PBE+D3(BJ) calculations in SIESTA gave the density, band gap and volume per atom listed here for 13 crystals of three elements. No calculation is needed for the mean atomic mass: the formula gives it.

| crystal | mean atomic mass (u) | density (g/cm³) | band gap (eV) | volume per atom (Å³) |
|---|---|---|---|---|
| Hg7Se6S (Imm2) | 136.43 | 7.76 | 0.000 | 29.203 |
| SiPbC2 (P3m1) | 64.83 | 7.50 | 0.217 | 14.347 |
| CdHg5S6 (Pm) | 108.98 | 6.95 | 0.000 | 26.025 |
| CdSnO3 (R-3) | 55.82 | 6.92 | 0.833 | 13.399 |
| Ga3Sb2As (Imm2) | 87.94 | 5.37 | 0.000 | 27.199 |
| In8As3P5 (Pm) | 81.14 | 4.97 | 0.250 | 27.098 |
| CdCO3 (R-3c) | 34.48 | 4.86 | 2.786 | 11.771 |
| K2AuP (Cmcm) | 76.53 | 4.76 | 0.960 | 26.701 |
| MgZnO2 (R3m) | 30.42 | 4.18 | 1.635 | 12.096 |
| RbAlO2 (Pna2_1) | 36.11 | 3.80 | 3.870 | 15.761 |
| Li2CuF4 (P2_1/c) | 21.92 | 3.67 | 0.818 | 9.917 |
| Si2CN4 (Aea2) | 17.74 | 2.25 | 4.173 | 13.124 |
| Li3AlH6 (R-3) | 5.38 | 1.08 | 3.665 | 8.271 |

Broadly, density and mean atomic mass rise together, so a higher density usually means a higher mean atomic mass. Compare SiPbC2 and Ga3Sb2As: the density is 7.50 g/cm³ against 5.37 g/cm³, so higher for SiPbC2, but the mean atomic mass of SiPbC2, 64.83 u, is lower than the 87.94 u of Ga3Sb2As. Ga3Sb2As is less dense than SiPbC2 although its atoms are heavier, because they take up more room: 27.199 Å³ per atom against 14.347 Å³. Of all entries, Hg7Se6S has the highest density, at 7.76 g/cm³, while Li3AlH6 has the lowest, at 1.08 g/cm³. CdHg5S6 and CdSnO3 almost match in density (6.95 g/cm³ against 6.92 g/cm³). Their mean atomic masses, 108.98 u and 55.82 u, do not.